# Notes on volume per atom and density of crystals of space group Pm-3m

The table below lists the volume per atom and density of 13 crystals of space group Pm-3m, which I calculated with LDA in the unnamed code. Mean atomic mass is taken from the formula and is not an output of the runs.

```
crystal  mean atomic mass (u)  volume per atom (Å³)  density (g/cm³)
Bi                     208.98                 32.69            10.62
Os                     190.23                 15.94            19.82
Ru                     101.07                 14.96            11.21
W3N4                    86.79                 10.25            14.06
Se                      78.97                 21.33             6.15
Cu3N                    51.16                 12.88             6.60
Ca                      40.08                 38.16             1.74
Na3SbH                  38.35                 19.90             3.20
S                       32.06                 16.13             3.30
Al                      26.98                 19.30             2.32
YB6                     21.97                  9.42             3.87
F                       19.00                  9.05             3.48
B                       10.81                  6.47             2.77
```

Of all entries, Os comes out with the highest density (19.82 g/cm³). The lowest density is that of Ca, at 1.74 g/cm³. As a rule in this table, a higher density goes together with a higher mean atomic mass. I note F against Ca as an exception: the density is 3.48 g/cm³ vs. 1.74 g/cm³, so the density of F is higher, while its mean atomic mass, 19.00 u, is lower than the 40.08 u I get for Ca. Although the atoms of Ca are heavier than those of F, Ca is less dense. The reason is the volume per atom: 38.16 Å³ for Ca against 9.05 Å³ for F. Density is mean atomic mass divided by that volume. YB6 and Na3SbH also go against the trend: YB6 has the higher density (3.87 g/cm³ against 3.20 g/cm³), yet its mean atomic mass is lower, 21.97 u against 38.35 u for Na3SbH. Density is mean atomic mass divided by volume per atom. For Na3SbH the mean atomic mass is higher than for YB6, but the volume per atom is larger still, 19.90 Å³ against 9.42 Å³. This outweighs the mass, so Na3SbH comes out less dense.